This table holds calculated volume per atom, formation energy and density for 7 crystals that contain selenium. The method is r2SCAN, and the program is GPAW.

```
crystal    structure  volume per atom (Å³)  formation energy (eV/atom)  density (g/cm³)
FeCo2Se4        C2/m                 17.30                      -0.300              6.7
PdSe2           Pa-3                 20.28                      -0.279              7.2
Zn3CdSe4       P-4m2                 24.02                      -0.818              5.4
Cd4TeSe3       Pm-3m                 24.23                      -0.555              7.0
MgCdSe2         P3m1                 27.53                      -1.112              4.4
Cd8Te5Se3         Pm                 32.54                      -0.620              5.7
Pb8Te7Se        Fmm2                 34.49                      -0.476              7.9
```

The formation energy ranges from -1.112 eV/atom for MgCdSe2 up to -0.279 eV/atom for PdSe2. Crystals with a higher density mostly have a higher formation energy too.

Cd4TeSe3 and FeCo2Se4 go against this. Cd4TeSe3 has the higher density, 7.0 g/cm³ to 6.7 g/cm³, while its formation energy of -0.555 eV/atom is lower than the -0.300 eV/atom of FeCo2Se4. If we group by whether the crystals contain cadmium, the 4 that do average -0.776 eV/atom in formation energy, and the others -0.352 eV/atom.